Below are 11 elemental crystals with their minimum optical phonon frequency, maximum zone-centre phonon frequency without LO shift, density and mean nearest-neighbour distance, all computed with PBE using Quantum ESPRESSO 7.5.

| crystal | min. optical phonon at Γ (cm⁻¹) | max. phonon at Γ, no LO shift (cm⁻¹) | density (g/cm³) | mean nearest-neighbour distance (Å) |
|---|---|---|---|---|
| Sn (hcp) | 13.75 | 87.48 | 7.101 | 3.36 |
| Te (P3_121) | 80.68 | 133.53 | 6.149 | 2.90 |
| Sn (P6_3/mmc) | 28.30 | 180.67 | 5.374 | 2.87 |
| Ti (P6/mmm) | 136.33 | 218.48 | 4.635 | 2.71 |
| Cu (P6_3/mmc) | 77.06 | 245.08 | 8.877 | 2.56 |
| Ru (hcp) | 188.08 | 252.17 | 12.212 | 2.66 |
| Si (Ia-3) | 155.14 | 437.82 | 2.525 | 2.34 |
| Si (R-3) | 130.55 | 467.21 | 2.561 | 2.37 |
| Si (Cmcm) | 57.73 | 518.99 | 2.121 | 2.35 |
| C (R-3) | 710.29 | 1250.05 | 3.534 | 1.50 |
| C (P6_3/mmc) | 527.37 | 1297.06 | 3.494 | 1.54 |

Sorting by maximum zone-centre phonon frequency without LO shift roughly reverses the order by mean nearest-neighbour distance, with smaller mean nearest-neighbour distances mostly among crystals of higher maximum zone-centre phonon frequency without LO shift. An exception: Ru has a higher maximum zone-centre phonon frequency without LO shift than Cu (252.17 cm⁻¹ against 245.08 cm⁻¹), yet its mean nearest-neighbour distance is larger (2.66 Å against 2.56 Å). The maximum zone-centre phonon frequency without LO shift is highest for C (P6_3/mmc) (1297.06 cm⁻¹) and lowest for Sn (hcp) (87.48 cm⁻¹).